### Calculated density, volume per atom and band gap, crystals that contain sodium

We calculate density, volume per atom and band gap for 11 crystals that contain sodium with r2SCAN, running the unnamed code, and list the results below. The mean atomic mass follows from the formula of each crystal and is no output of the calculations.

```
crystal            density (g/cm³)  volume per atom (Å³)  mean atomic mass (u)  band gap (eV)
NaLi3H4 (Pm-3m)              1.018                 9.750                   6.0            4.1
NaAlO2 (P4_12_12)            2.736                12.435                  20.5            4.4
NaMgGe (P4/nmm)              2.809                23.634                  40.0            0.0
Na3CrF6 (P-31c)              2.914                13.389                  23.5            3.8
Na3V6N11 (P4bm)              3.160                13.892                  26.4            1.0
NaZnP (P4/nmm)               3.555                18.583                  39.8            1.2
Na2PdH2 (I4/mmm)             3.639                14.093                  30.9            0.0
NaSbTe2 (P3m1)               4.154                39.972                 100.0            0.6
NaBiS2 (P4/mmm)              5.383                22.835                  74.0            0.0
NaLuSeS (I4_1md)             5.692                22.535                  77.2            2.3
NaCd4As3 (R-3m)              5.894                24.559                  87.2            0.0
```

The volume per atom and the band gap tend to move in opposite directions: a larger volume per atom usually comes with a smaller band gap. NaSbTe2 and Na2PdH2 do not fit the tendency. With the larger volume per atom (39.972 Å³ against 14.093 Å³), NaSbTe2 still has the larger band gap (0.6 eV against 0.0 eV). NaBiS2 matches NaLuSeS closely in volume per atom (22.835 Å³ against 22.535 Å³) but not in band gap, where it has 0.0 eV against 2.3 eV.